## Calculated minimum optical phonon frequency and maximum zone-centre phonon frequency without LO shift of crystals of space group P3m1

The table below lists the minimum optical phonon frequency and maximum zone-centre phonon frequency without LO shift of 6 crystals of space group P3m1, calculated with PBEsol in VASP.

| crystal | min. optical phonon at Γ (cm⁻¹) | max. phonon at Γ, no LO shift (cm⁻¹) |
|---|---|---|
| AgPt2Ru | 43.53 | 221 |
| Zn5Cd3S8 | 20.17 | 340 |
| TiVCN | 258.68 | 750 |
| TaWCN | 162.74 | 725 |
| GaCuSO | 36.78 | 362 |
| AlSbPN | 124.03 | 596 |

There is a general tendency for the minimum optical phonon frequency to be higher in crystals whose maximum zone-centre phonon frequency without LO shift is higher. Zn5Cd3S8 and AgPt2Ru run against this tendency. Zn5Cd3S8 has the higher maximum zone-centre phonon frequency without LO shift of the two (340 cm⁻¹ against 221 cm⁻¹), yet its minimum optical phonon frequency is lower (20.17 cm⁻¹ against 43.53 cm⁻¹). The 3 crystals that contain nitrogen have a mean maximum zone-centre phonon frequency without LO shift of 690 cm⁻¹, the remaining ones a mean of 308 cm⁻¹. The maximum zone-centre phonon frequency without LO shift ranges from 221 cm⁻¹ for AgPt2Ru to 750 cm⁻¹ for TiVCN.